### Calculated Fermi velocity and density of states near the Fermi level for crystals that contain strontium

The table summarizes the Fermi velocity and density of states near the Fermi level computed for 7 crystals that contain strontium, using the PBEsol method as implemented in FLEUR MaX-R8.1. The crystal structures had been relaxed beforehand with r2SCAN. The values of the mean atomic mass are derived from the composition alone and are not results of the calculations.

```
crystal           mean Fermi velocity (×10⁵ m/s)  DOS within 0.2 eV of the Fermi level (states/eV per atom)  mean atomic mass (u)
SrMg3 (Fm-3m)                                5.2                                                       0.69                 40.13
SrMg (CsCl type)                             4.7                                                       0.91                 55.96
SrGa2 (P6/mmm)                               5.7                                                       0.43                 75.69
SrCd (CsCl type)                             5.7                                                       0.71                100.02
SrIn (CsCl type)                             7.5                                                       0.58                101.22
SrHg (CsCl type)                             6.3                                                       0.64                144.11
SrTl (CsCl type)                             7.8                                                       0.58                146.00
```

The upper end of the density of states near the Fermi level range is occupied by SrMg (0.91 states/eV per atom) and the lower end by SrGa2 (0.43 states/eV per atom). A broad inverse correlation between Fermi velocity and density of states near the Fermi level is observed, with a higher Fermi velocity mostly going together with a lower density of states near the Fermi level. This tendency is not followed by SrIn and SrGa2. Although the Fermi velocity of SrIn is higher (7.5 ×10⁵ m/s against 5.7 ×10⁵ m/s), its density of states near the Fermi level of 0.58 states/eV per atom is higher than the 0.43 states/eV per atom of SrGa2.